### Table of density and mean nearest-neighbour distance for crystals that contain indium

For 9 crystals that contain indium, we calculated the density and mean nearest-neighbour distance with MACE-MPA-0, running MACE 0.3.16. Here is what came out. Unlike the other columns, the mean atomic mass comes straight from the formula rather than from the calculations.

```
crystal         structure  density (g/cm³)  mean atomic mass (u)  mean nearest-neighbour distance (Å)
Al3Ga3In2N8            Pm             5.34                 39.49                                 1.95
MnInF4              P-43m             3.57                 40.96                                 2.04
Sc2GaInN4            P2/m             6.03                 41.31                                 2.23
YSc2In2N5            Imm2             6.22                 47.85                                 2.29
YIn3O6                 Pc             6.66                 52.94                                 2.18
Al3GaIn4P8           P3m1             3.78                 53.61                                 2.44
CaIn2Se4            I-42m             4.22                 83.66                                 2.67
Al2Ga3InSb4As2         C2             6.07                 84.57                                 2.75
InNi2Ag            P4/mmm             9.55                 85.02                                 2.70
```

- Al2Ga3InSb4As2 comes out on top for mean nearest-neighbour distance with 2.75 Å, while Al3Ga3In2N8 sits at the bottom with 1.95 Å.
- On the whole, the mean atomic mass follows the mean nearest-neighbour distance upward, although some crystals may not fit the trend.
- Compare Sc2GaInN4 with YIn3O6. The mean nearest-neighbour distance is larger for Sc2GaInN4 (2.23 Å against 2.18 Å), but the mean atomic mass of Sc2GaInN4 is lower (41.31 u against 52.94 u).